Below are maximum zone-centre phonon frequency without LO shift, elastic constant C33 and formation energy of 16 crystals of space group P4mm that contain germanium. All values come from PET-OMat-S calculations run in UPET.

| crystal | max. phonon at Γ, no LO shift (cm⁻¹) | C33 (GPa) | formation energy (eV/atom) |
|---|---|---|---|
| Ni2Ru2SiGe | 401.9 | 319 | −0.244 |
| IrRuGePb | 214.6 | 143 | 0.189 |
| Ni2Ir2SiGe | 435.0 | 356 | −0.325 |
| NiIrRuGe | 245.7 | 295 | 0.035 |
| Cu2GeAsP | 219.1 | 74 | 0.159 |
| Hf2V2SiGe | 363.6 | 302 | −0.668 |
| VWSi3Ge | 382.3 | 364 | −0.281 |
| Ti2V2SiGe | 378.8 | 303 | −0.615 |
| Sc2V2SiGe | 336.5 | 214 | −0.631 |
| ScTaGe2Te2 | 244.0 | 118 | −0.522 |
| SrCaAl7Ge | 381.6 | 104 | −0.241 |
| LaCeFe2Ge2 | 260.1 | 69 | −0.502 |
| Ni2Pt2Si3Ge | 425.1 | 314 | −0.390 |
| Zr2V2SiGe | 355.3 | 282 | −0.715 |
| FeCo3Ni3Ge | 278.7 | 210 | −0.103 |
| WMoSi2Ge2 | 359.4 | 391 | −0.185 |

The elastic constant C33 is highest for WMoSi2Ge2 and lowest for LaCeFe2Ge2, at 391 GPa and 69 GPa. Crystals with a higher maximum zone-centre phonon frequency without LO shift mostly have a higher elastic constant C33. SrCaAl7Ge and NiIrRuGe run against this: SrCaAl7Ge has the higher maximum zone-centre phonon frequency without LO shift (381.6 cm⁻¹ against 245.7 cm⁻¹), yet its elastic constant C33 is lower, 104 GPa against 295 GPa. Going down the group in Ti2V2SiGe 303 GPa, Zr2V2SiGe 282 GPa, Hf2V2SiGe 302 GPa, the elastic constant C33 does not move in one direction throughout.